Table 1 gives calculated values of volume per atom and density for 19 crystals of space group Cm. The calculations used r2SCAN+D3(BJ) and were run in GPAW. Unlike the other columns, the mean atomic mass comes from the formula alone. These calculations leave open whether each crystal can be prepared. A number of them exist only on paper.

| crystal | mean atomic mass (u) | volume per atom (Å³) | density (g/cm³) |
|---|---|---|---|
| MgSn5O6 | 59.5 | 16.880 | 5.852 |
| Mo2SeS3 | 61.2 | 18.434 | 5.511 |
| WMo3Se2S6 | 68.5 | 18.517 | 6.143 |
| MoSeS | 69.0 | 19.130 | 5.989 |
| W2Se3S | 106.1 | 19.934 | 8.839 |
| WMoSe4 | 99.3 | 20.454 | 8.060 |
| Be2BrCl3 | 34.0 | 22.773 | 2.483 |
| HfTiVTe2S4 | 73.4 | 22.921 | 5.319 |
| Hf2SeS3 | 88.7 | 22.989 | 6.406 |
| HfSeS | 96.5 | 23.780 | 6.739 |
| Ga8TeSe6S | 74.5 | 24.849 | 4.975 |
| Be2Br3Cl | 48.9 | 25.375 | 3.198 |
| Ga6TeSe5 | 78.4 | 25.552 | 5.095 |
| Zr2TeSe3 | 91.2 | 26.918 | 5.623 |
| GaIn5Se6 | 93.1 | 28.515 | 5.424 |
| Ga5InTe6 | 102.4 | 31.183 | 5.454 |
| Y2Bi2Te3Se3 | 121.5 | 31.217 | 6.465 |
| Sb4Te5Se | 120.4 | 31.601 | 6.327 |
| Bi4I3Br | 162.1 | 39.818 | 6.759 |

The data show a tendency for the mean atomic mass and the volume per atom to move together. A crystal with a higher mean atomic mass mostly has a larger volume per atom. One exception concerns W2Se3S and Be2Br3Cl. Of the two, W2Se3S has the higher mean atomic mass, at 106.1 u compared with 48.9 u. Its volume per atom of 19.934 Å³ is nevertheless smaller than the 25.375 Å³ found for Be2Br3Cl. Across the table, the volume per atom is largest for Bi4I3Br and smallest for MgSn5O6. The two values are 39.818 Å³ and 16.880 Å³. A mean volume per atom of 19.134 Å³ is found for the 4 crystals that contain molybdenum. The other crystals give a mean of 26.287 Å³.